# Computed density and volume per atom for crystals that contain zirconium

The following table gives calculated values of density and volume per atom for 16 crystals that contain zirconium. The calculations were carried out in VASP 6.6.1 at the PBE level.

| crystal | structure | density (g/cm³) | volume per atom (Å³) |
|---|---|---|---|
| Zr2C | P6/mmm | 6.54 | 16.5 |
| La2ZrO4 | P-3m1 | 5.64 | 18.2 |
| Zr3MoF | Pm-3m | 5.05 | 25.6 |
| Zr3C2 | Cmmm | 5.00 | 19.8 |
| Zr3B5 | Pm-3m | 4.91 | 13.9 |
| ZrH3 | Im-3m | 4.90 | 8.0 |
| ZrB4C | Amm2 | 4.61 | 8.8 |
| RbZr2Si3 | Pmm2 | 3.96 | 24.6 |
| SrZrO2 | P6/mmm | 3.95 | 22.1 |
| ZrSi7 | P4/mmm | 3.90 | 15.3 |
| ZrTiS3 | P4mm | 3.54 | 22.1 |
| Zr2F3 | Pmmm | 3.52 | 22.6 |
| Li3ZrN2 | I4/mmm | 3.06 | 12.7 |
| Mg6ZrN | Pm-3 | 2.54 | 20.5 |
| Na3ZrB | P6_3/mmc | 2.40 | 23.7 |
| ZrSi3O8 | C2 | 2.30 | 18.3 |

The density spans a range from 2.30 g/cm³ for ZrSi3O8 up to 6.54 g/cm³ for Zr2C. Across this table, the density and the volume per atom show no clear relation to each other.

Density is the mean atomic mass divided by the volume per atom. With the mass in u and the volume in Å³, multiplying the quotient by 1.6605 gives the density in g/cm³. For the 3 crystals that contain carbon, the mean density is 5.38 g/cm³, and for all other crystals in the table it is 3.82 g/cm³. With density values of 3.96 g/cm³ and 3.90 g/cm³, RbZr2Si3 and ZrSi7 are nearly equal in this respect, while their volume per atom values, 24.6 Å³ and 15.3 Å³, are clearly apart. The volumes from PBE are usually slightly larger than measured, and the densities are correspondingly a little too low.